### Values of band gap and mean nearest-neighbour distance in single layers

The table lists the band gap and mean nearest-neighbour distance of 16 single layers. All values come from calculations with PBE+D3 in SIESTA.

| crystal | band gap (eV) | mean nearest-neighbour distance (Å) |
|---|---|---|
| BiSbTe2Se | 0.851 | 3.0149 |
| GeSnSb4Te8 | 0.225 | 3.0068 |
| Sb4Te5Se | 0.832 | 2.9124 |
| CdIBr | 2.650 | 2.9045 |
| Sb2TeSeS | 0.949 | 2.8974 |
| Sb2Te2Se | 0.907 | 2.8700 |
| Sb2TeSe2 | 0.801 | 2.8010 |
| GaInTe2 | 1.288 | 2.7193 |
| GaInS2 | 1.952 | 2.4707 |
| BaSnF4 | 4.443 | 2.3683 |
| AlP | 2.189 | 2.2843 |
| SnO | 2.423 | 2.1862 |
| AlBP2 | 1.661 | 1.9900 |
| AlN | 3.147 | 1.8144 |
| Al3BN4 | 3.138 | 1.6337 |
| AlB3N4 | 4.371 | 1.5090 |

The table shows a tendency for the mean nearest-neighbour distance to be smaller when the band gap is larger. One exception involves CdIBr and GaInTe2. The band gap of CdIBr (2.650 eV) exceeds that of GaInTe2 (1.288 eV), while its mean nearest-neighbour distance (2.9045 Å) is larger than that of GaInTe2 (2.7193 Å). Compare BaSnF4 and AlB3N4. Their band gaps almost agree, 4.443 eV against 4.371 eV, but their mean nearest-neighbour distances differ clearly, 2.3683 Å against 1.5090 Å.